Point defects in crystals that contain titanium: change in volume per atom, density of states near the Fermi level and distance to the site's neighbours

For 9 point defects in crystals that contain titanium, we calculated the change in volume per atom, density of states near the Fermi level and distance to the site's neighbours with r2SCAN as implemented in the unnamed code.

```
crystal     crystal structure                                           defect  change in volume (%)  DOS within 0.4 eV of the Fermi level (states/eV per atom)  mean distance to neighbours (Å)
HfTi3                  P4/mmm                       Mo-doped, cell of 32 atoms                 −1.46                                                      1.526                             2.98
Ti2Rh                  I4/mmm                                         2.78% Nb                  0.26                                                      0.549                             2.91
Ti2NbAl9                 C2/m                       Hf-doped, cell of 36 atoms                  0.99                                                      0.316                             2.85
TiAl3                  I4/mmm                                          12.5% V                 −0.90                                                      0.366                             2.78
TiSi                     Cmmm                       Nb-doped, cell of 32 atoms                  0.67                                                      0.549                             2.77
Ti2Cu                  I4/mmm                                           20% Ni                 −1.04                                                      0.667                             2.75
TiS                   WC type                       Zr-doped, cell of 36 atoms                  1.32                                                      0.271                             2.54
Hf2TiNb3N6               P3m1                        C-doped, cell of 48 atoms                  0.25                                                      0.286                             2.22
TiTaNb2N4                P3m1  25% C, +1.5% biaxial strain in the (0001) plane                 −0.33                                                      0.307                             2.14
```

Crystals with a higher density of states near the Fermi level tend to have a larger distance to the site's neighbours as well. The tendency does not hold for Ti2Cu with 20% Ni and Hf-doped Ti2NbAl9. Although Ti2Cu with 20% Ni has a higher density of states near the Fermi level, 0.667 states/eV per atom compared with 0.316 states/eV per atom, its distance to the site's neighbours of 2.75 Å is smaller than the 2.85 Å of Hf-doped Ti2NbAl9. A further exception is found for TiTaNb2N4 with 25% C relative to Zr-doped TiS. Its density of states near the Fermi level of 0.307 states/eV per atom is higher than the value of 0.271 states/eV per atom for Zr-doped TiS. Its distance to the site's neighbours, however, is smaller, at 2.14 Å compared with 2.54 Å. The mean density of states near the Fermi level is 0.303 states/eV per atom among the 3 crystals that contain niobium and 0.655 states/eV per atom among the others.